Outward shift of the neighbours, maximum shift of a host atom and defect formation energy calculated for point defects in crystals that contain tin

Listed below are the outward shift of the neighbours, maximum shift of a host atom and defect formation energy of 12 point defects in crystals that contain tin. The values were calculated with UPET at the PET-OMat-S level.

| crystal | crystal structure | defect | mean outward shift of neighbours (Å) | max. shift of a host atom (Å) | defect formation energy (eV) |
|---|---|---|---|---|---|
| Si7Sn3 | R3m | Si vacancy (site 1 of 7), cell of 29 atoms | -0.57 | 2.1 | 1.77 |
| SrSnP | P4/nmm | P vacancy, cell of 23 atoms | -0.17 | 0.3 | 1.02 |
| Si2Ge3Sn | P3m1 | Ge-on-Sn antisite, cell of 24 atoms | -0.12 | 0.1 | -0.29 |
| Ca2GaSn | Amm2 | Ga-on-Sn antisite, cell of 28 atoms | -0.11 | 0.1 | 0.56 |
| GeSnO4 | Cmmm | Ge-on-Sn antisite, cell of 24 atoms | -0.10 | 0.1 | 0.20 |
| CoAu5Sn6 | P-3m1 | Au vacancy (site 3 of 3), cell of 35 atoms | -0.09 | 0.1 | 1.10 |
| Mg2SnPbSe4 | Pmm2 | Se vacancy (site 3 of 4), cell of 31 atoms | -0.06 | 0.4 | 2.35 |
| MgCu4Sn | F-43m | Cu vacancy, cell of 23 atoms | -0.04 | 0.1 | 0.94 |
| SiSnC2 | P3m1 | Sn vacancy (site 2 of 3), cell of 35 atoms | -0.04 | 0.1 | 5.57 |
| Cu5AgSn2 | Pmm2 | Cu vacancy (site 3 of 3), cell of 31 atoms | -0.02 | 0.3 | 0.10 |
| BaSnO3 | cubic perovskite | Sn vacancy, cell of 34 atoms | 0.16 | 0.2 | 9.70 |
| LiSn2SbO6 | R3 | Li-on-Sn antisite (site 1 of 2), cell of 30 atoms | 0.20 | 0.8 | -0.55 |

Within this table, the maximum shift of a host atom shows no systematic dependence on the outward shift of the neighbours. The upper end of the outward shift of the neighbours range is occupied by the Li-on-Sn antisite in LiSn2SbO6 (0.20 Å) and the lower end by the Si vacancy in Si7Sn3 (-0.57 Å). The defects considered are neutral, and the pure elements serve as reference for the exchanged atoms in their energies.